Below are calculated values of Poisson's ratio and bulk modulus for 13 crystals of space group R-3m. All calculations used PET-OMat-S in UPET 0.3.1.

```
crystal     Poisson's ratio  bulk modulus (GPa)
Cu3Pb                  0.40                89.0
HfTiGe2                0.36               106.0
NbVSi2                 0.36               152.2
Co3Ru2Si10             0.36               155.3
FeCoRuGe               0.34               196.1
Cu2SeS                 0.33                96.0
ZrHf                   0.33                87.4
MnMo3                  0.32               228.7
FeMo3                  0.32               183.8
Ni3Pd                  0.32               189.9
Y4Se3                  0.29                65.3
Mn2TeS                 0.23                50.9
YSc4N5                 0.20               183.9
```

The extremes of Poisson's ratio are 0.40 for Cu3Pb and 0.20 for YSc4N5. In this table, the bulk modulus and the Poisson's ratio show no clear relation.